For 15 crystals of space group P-3m1 that contain germanium, the volume per atom and formation energy shown below come from calculations with LDA, run in VASP.

```json
[
  {"crystal": "GeBi2Sb2Te7", "volume per atom (Å³)": 30.6, "formation energy (eV/atom)": -0.15},
  {"crystal": "Al2Ge2Te5", "volume per atom (Å³)": 25.8, "formation energy (eV/atom)": -0.23},
  {"crystal": "Ge2SnTe2Se", "volume per atom (Å³)": 25.5, "formation energy (eV/atom)": -0.19},
  {"crystal": "Au2Ge2Te5", "volume per atom (Å³)": 24.4, "formation energy (eV/atom)": -0.07},
  {"crystal": "Ge2P2Te", "volume per atom (Å³)": 22.0, "formation energy (eV/atom)": 0.10},
  {"crystal": "Ga2Ge2Se5", "volume per atom (Å³)": 20.9, "formation energy (eV/atom)": -0.35},
  {"crystal": "Sc2Ge2S5", "volume per atom (Å³)": 19.5, "formation energy (eV/atom)": -1.25},
  {"crystal": "Ge3SeS2", "volume per atom (Å³)": 19.4, "formation energy (eV/atom)": -0.30},
  {"crystal": "Ga2Ge2S5", "volume per atom (Å³)": 18.3, "formation energy (eV/atom)": -0.52},
  {"crystal": "Al2PdGe2", "volume per atom (Å³)": 17.4, "formation energy (eV/atom)": -0.14},
  {"crystal": "Ta2NbGe3", "volume per atom (Å³)": 17.2, "formation energy (eV/atom)": -0.03},
  {"crystal": "ZnPtGe2", "volume per atom (Å³)": 17.2, "formation energy (eV/atom)": -0.21},
  {"crystal": "Ta3SiGe2", "volume per atom (Å³)": 16.9, "formation energy (eV/atom)": -0.01},
  {"crystal": "Co2NiGe6", "volume per atom (Å³)": 14.3, "formation energy (eV/atom)": -0.26},
  {"crystal": "Li13Ge5", "volume per atom (Å³)": 14.1, "formation energy (eV/atom)": -0.43}
]
```

Looking at volume per atom alone, GeBi2Sb2Te7 leads with 30.6 Å³, and Li13Ge5 trails with 14.1 Å³. Set side by side, the volumes per atom and formation energies in the table do not follow each other in any obvious way. Although Sc2Ge2S5 and Ge3SeS2 share nearly the same volume per atom (19.5 Å³ and 19.4 Å³), they differ clearly in formation energy, with −1.25 eV/atom and −0.30 eV/atom. For volume per atom, the 5 crystals that contain tellurium average 25.7 Å³, against 17.5 Å³ for the others.